For 7 crystals of space group C2 I computed the band gap and maximum atomic spin moment with PBE in VASP, and the results are collected in the table below. Unlike the other columns, the mean atomic mass is simply worked out from the formula.

| crystal | band gap (eV) | mean atomic mass (u) | max. spin moment of an atom (μB) |
|---|---|---|---|
| Ti3Pb3S2O2 | 0.00 | 86.13 | 0.59 |
| Co3RuN | 0.00 | 58.38 | 1.51 |
| KCrP2S7 | 1.21 | 34.31 | 2.80 |
| Na4IrRuO6 | 0.21 | 40.10 | 1.53 |
| V5O12 | 0.00 | 26.28 | 0.82 |
| CoCu2SnS4 | 0.19 | 54.12 | 2.06 |
| NaVP2S7 | 0.16 | 32.75 | 1.78 |

Crystals with a larger maximum atomic spin moment tend to have a larger band gap as well, though the trend is not strict. This does not hold for CoCu2SnS4 and Na4IrRuO6: the maximum atomic spin moment of CoCu2SnS4 is larger (2.06 μB compared with 1.53 μB), but its band gap is smaller, 0.19 eV against 0.21 eV.